Calculated values of Debye temperature, bulk modulus, volume per atom and shear modulus for 6 crystals of space group P2/m follow. All runs used PBEsol in GPAW 26.7.0. Calculations of this kind do not show whether all of these crystals can be made, and some exist only on paper.

| crystal | elastic Debye temperature (K) | bulk modulus (GPa) | volume per atom (Å³) | shear modulus (GPa) |
|---|---|---|---|---|
| BaSrPb4 | 141.94 | 33.88 | 35.1 | 16.2 |
| LuYF6 | 388.54 | 88.54 | 14.0 | 44.6 |
| LuScIn2N4 | 503.29 | 190.83 | 12.3 | 104.9 |
| Y2ScAlN4 | 688.18 | 190.68 | 12.0 | 120.3 |
| AlNiCu2 | 383.88 | 166.00 | 11.7 | 51.0 |
| Hf2GeSnO8 | 526.66 | 218.74 | 11.7 | 103.5 |

The shear modulus tends to be higher where the bulk modulus is higher. One exception: Hf2GeSnO8 has a higher bulk modulus than Y2ScAlN4 (218.74 GPa against 190.68 GPa), while its shear modulus is lower (103.5 GPa against 120.3 GPa). The bulk modulus ranges from 33.88 GPa for BaSrPb4 to 218.74 GPa for Hf2GeSnO8.